### The volume per atom and density of crystals that contain tungsten from calculation

The table lists the volume per atom and density of 11 crystals that contain tungsten, calculated with PBE in VASP 6.6.1. The mean atomic mass is not a calculated result but follows directly from the chemical formula.

```
crystal           volume per atom (Å³)  mean atomic mass (u)  density (g/cm³)
WC4 (P-43m)                       8.93                  46.4             8.62
WC3 (P6_3/mmc)                    9.28                  55.0             9.84
TaW5 (P4/mmm)                    16.45                 183.4            18.51
MgW (R-3m)                       17.29                 104.1             9.99
SrW3 (I4/mmm)                    19.13                 159.8            13.87
CsW2P2 (I4/mmm)                  20.89                 112.5             8.94
WS2 (P1)                         20.98                  82.7             6.54
WSn (P4/nmm)                     21.79                 151.3            11.53
WTe3 (Fm-3m)                     22.84                 141.7            10.30
WSb2 (CdI2 type)                 23.17                 142.5            10.21
WBi2 (CdI2 type)                 28.12                 200.6            11.85
```

At the top of the density scale stands TaW5 with 18.51 g/cm³, at the bottom WS2 with 6.54 g/cm³. Crystals with a higher density tend to have a higher mean atomic mass as well. WC4 is an exception: its density is higher than that of WS2 (8.62 g/cm³ against 6.54 g/cm³), yet its mean atomic mass is lower (46.4 u against 82.7 u). Although the atoms of WS2 are heavier than those of WC4, WS2 is the less dense crystal. Density is mean atomic mass over volume per atom, and the volume per atom of WS2, 20.98 Å³, exceeds that of WC4, 8.93 Å³, enough to outweigh the greater mass.

PBE usually gives volumes slightly larger than measured, and therefore densities slightly too low.